The table lists work function, density of states near the Fermi level and mean nearest-neighbour distance for 6 films with (100) faces that contain aluminium. All values were calculated with LDA in SIESTA.

```
crystal         crystal structure                     film  work function (eV)  DOS within 0.2 eV of the Fermi level (states/eV per atom)  mean nearest-neighbour distance (Å)
Li5Al9Pb6(100)                  –  10 Å, Pb at the surface               3.894                                                       0.40                                 2.75
Al4CuRu(100)                 I422                    9.0 Å               4.278                                                       0.58                                 2.49
AlNi4Si3(100)                   –  10 Å, Al at the surface               4.095                                                       0.44                                 2.27
Li5Al9In6(100)                  –  10 Å, In at the surface               4.114                                                       0.37                                 2.81
LiAl3(100)                      –  10 Å, Al at the surface               3.888                                                       0.39                                 2.78
Li5Mg6Al9(100)                  –  10 Å, Mg at the surface               3.383                                                       0.41                                 2.79
```

A higher density of states near the Fermi level mostly goes with a smaller mean nearest-neighbour distance. This is a tendency, not a strict rule. One exception is Al4CuRu(100). Its density of states near the Fermi level of 0.58 states/eV per atom exceeds the 0.44 states/eV per atom of AlNi4Si3(100). Its mean nearest-neighbour distance, 2.49 Å, is nevertheless larger than the 2.27 Å of AlNi4Si3(100). Of the crystals in the table, Al4CuRu(100) has the highest density of states near the Fermi level, at 0.58 states/eV per atom. The lowest density of states near the Fermi level belongs to Li5Al9In6(100), at 0.37 states/eV per atom.